Listed below are 10 crystals that contain silicon together with their density of states near the Fermi level and Fermi velocity. These quantities were computed with LAK, and the calculations were run in VASP. The crystal structures used in these calculations had previously been relaxed with PBE.

```
crystal    structure  DOS within 0.2 eV of the Fermi level (states/eV per atom)  mean Fermi velocity (×10⁵ m/s)
Si2Sn         I4/mmm                                                      0.437                           12.75
SiSn            P2/c                                                      0.391                           10.22
NiSi     zinc blende                                                      0.478                            8.59
NiSi        P6_3/mmc                                                      0.418                            7.74
NiSi       rock salt                                                      0.603                            7.97
FeSi        P6_3/mmc                                                      0.603                            4.36
Ni2RuSi      Heusler                                                      0.948                            2.00
SiSn       NiAs type                                                      0.483                            9.86
TaVSiC           R3m                                                      0.869                            3.60
TiVSi2          Cmmm                                                      0.568                            3.88
```

Among the crystals in the table, Ni2RuSi has the highest density of states near the Fermi level, at 0.948 states/eV per atom, and SiSn (P2/c) has the lowest density of states near the Fermi level, at 0.391 states/eV per atom. In general, the Fermi velocity tends to be lower where the density of states near the Fermi level is higher. One deviation concerns SiSn (NiAs type) and NiSi (P6_3/mmc). The density of states near the Fermi level is higher for SiSn (NiAs type), at 0.483 states/eV per atom against 0.418 states/eV per atom, but the Fermi velocity of SiSn (NiAs type), 9.86 ×10⁵ m/s, is higher than that of NiSi (P6_3/mmc), 7.74 ×10⁵ m/s.